Crystals that contain barium: calculated Young's modulus, Poisson's ratio, mean nearest-neighbour distance and bulk modulus

The Young's modulus, Poisson's ratio, mean nearest-neighbour distance and bulk modulus in this table belong to 8 crystals that contain barium and result from calculations with MACE-MPA-0 in MACE.

| crystal | Young's modulus (GPa) | Poisson's ratio | mean nearest-neighbour distance (Å) | bulk modulus (GPa) |
|---|---|---|---|---|
| Ba3CaAs2O (P4/mmm) | 29 | 0.33 | 2.773 | 27.8 |
| BaCuGe3 (Fmm2) | 62 | 0.31 | 2.737 | 55.7 |
| BaSrCuTeO2 (P4/mmm) | 82 | 0.27 | 2.505 | 59.3 |
| Ba4NbInO8 (C2/m) | 122 | 0.29 | 2.248 | 96.2 |
| Ba3ZrSn2O9 (P-3m1) | 206 | 0.25 | 2.265 | 136.0 |
| Ba2TaAsO6 (Fm-3m) | 159 | 0.31 | 2.218 | 140.5 |
| Ba2ZrTiO6 (Fm-3m) | 224 | 0.26 | 2.205 | 154.3 |
| Ba2NbRuO6 (P4/mmm) | 184 | 0.30 | 2.191 | 155.0 |

Of all entries, Ba3CaAs2O shows the highest Poisson's ratio (0.33) and Ba3ZrSn2O9 the lowest (0.25). The Young's modulus and the Poisson's ratio mostly move in opposite directions: where the Young's modulus is higher, the Poisson's ratio is usually lower. The tendency breaks for Ba2TaAsO6 and BaSrCuTeO2. With 159 GPa against 82 GPa, the Young's modulus of Ba2TaAsO6 is higher, yet its Poisson's ratio (0.31) is higher than that of BaSrCuTeO2 (0.27).